**Calculated Young's modulus and heat capacity at 300 K: crystals that contain vanadium**

The table lists Young's modulus and heat capacity at 300 K for 8 crystals that contain vanadium. All values were calculated with PBEsol in VASP.

<table>
<tr><th>crystal</th><th>structure</th><th>Young's modulus (GPa)</th><th>isobaric heat capacity at 300 K (J/(K·mol of atoms))</th></tr>
<tr><td>Nb3VFe4Sb4</td><td>P-43m</td><td>205</td><td>23.0</td></tr>
<tr><td>VAl</td><td>Cmmm</td><td>212</td><td>22.5</td></tr>
<tr><td>V2Al</td><td>I4/mmm</td><td>243</td><td>22.9</td></tr>
<tr><td>V3Pt</td><td>Pm-3n</td><td>278</td><td>24.1</td></tr>
<tr><td>V3As</td><td>Pm-3n</td><td>296</td><td>22.5</td></tr>
<tr><td>VSi2</td><td>I4/mmm</td><td>328</td><td>21.6</td></tr>
<tr><td>ZrV2B6</td><td>R-3m</td><td>528</td><td>15.9</td></tr>
<tr><td>TaV2B6</td><td>R-3m</td><td>555</td><td>16.0</td></tr>
</table>

- At 24.1 J/(K·mol of atoms), V3Pt has the highest heat capacity at 300 K in the table. At the other end stands ZrV2B6, with 15.9 J/(K·mol of atoms).
- Crystals with a higher Young's modulus mostly have a lower heat capacity at 300 K. The rule has exceptions.
- Compare V3Pt with VAl. The Young's modulus of V3Pt is higher: 278 GPa against 212 GPa. The heat capacity at 300 K of V3Pt is higher: 24.1 J/(K·mol of atoms) against 22.5 J/(K·mol of atoms).